## Degree of spin polarisation near the Fermi level and mean nearest-neighbour distance of crystals that contain manganese

Here we compare 8 crystals that contain manganese by their degree of spin polarisation near the Fermi level and mean nearest-neighbour distance. All values come from calculations with PBE in VASP.

| crystal | structure | degree of spin polarisation (%) | mean nearest-neighbour distance (Å) |
|---|---|---|---|
| MnFe2Co3 | P4/mmm | 20.79 | 2.464 |
| CaMn3Te4 | P-3m1 | 41.03 | 2.914 |
| Mn2Ni3Rh3 | P-4m2 | 37.01 | 2.578 |
| Cs2MnCuI6 | P-3m1 | 75.86 | 3.104 |
| Mn2GaFeC | P4/mmm | 20.81 | 2.051 |
| MnCoNiRu | Pmmm | 36.46 | 2.545 |
| Mn6GaCdC2 | P4/mmm | 22.77 | 2.096 |
| MnFe2CoPt2 | P2/m | 50.53 | 2.549 |

The mean nearest-neighbour distance and the degree of spin polarisation near the Fermi level tend to rise together: a larger mean nearest-neighbour distance usually comes with a higher degree of spin polarisation near the Fermi level. The tendency does not hold for MnFe2Co3 and Mn2GaFeC. Although MnFe2Co3 has a larger mean nearest-neighbour distance (2.464 Å against 2.051 Å), its degree of spin polarisation near the Fermi level is lower than that of Mn2GaFeC (20.79 % against 20.81 %). The smallest mean nearest-neighbour distance belongs to Mn2GaFeC (2.051 Å), the largest mean nearest-neighbour distance to Cs2MnCuI6 (3.104 Å).